Calculation of work function and density of states near the Fermi level for films that contain mercury

The table lists the work function and density of states near the Fermi level of 7 films that contain mercury, as calculated with PBE in GPAW. All calculations were performed on structures previously relaxed with PBEsol.

```
crystal	crystal structure	film	work function (eV)	DOS within 0.2 eV of the Fermi level (states/eV per atom)
HgTe(100)	I-4m2	5.9 Å	4.87	0.39
HgRu2Si(110)	P4/mmm	8.3 Å	4.70	1.05
Li4Cd2AgHg(110)	–	9 Å, Hg at the surface	3.83	0.42
Ca3Hg2(100)	P4/mbm	16.7 Å	2.98	0.71
Sr4AuHgC2(001)	–	10 Å, Hg at the surface	2.81	1.06
BaHgPb(001)	C2/m	18.3 Å	2.78	0.39
RbHg2(100)	Imma	10.6 Å	2.77	0.55
```

The work function of Sr4AuHgC2(001), 2.81 eV, is close to that of BaHgPb(001), 2.78 eV. The density of states near the Fermi level, however, is 1.06 states/eV per atom for Sr4AuHgC2(001) and 0.39 states/eV per atom for BaHgPb(001). No consistent trend of the density of states near the Fermi level with the work function could be identified in the table.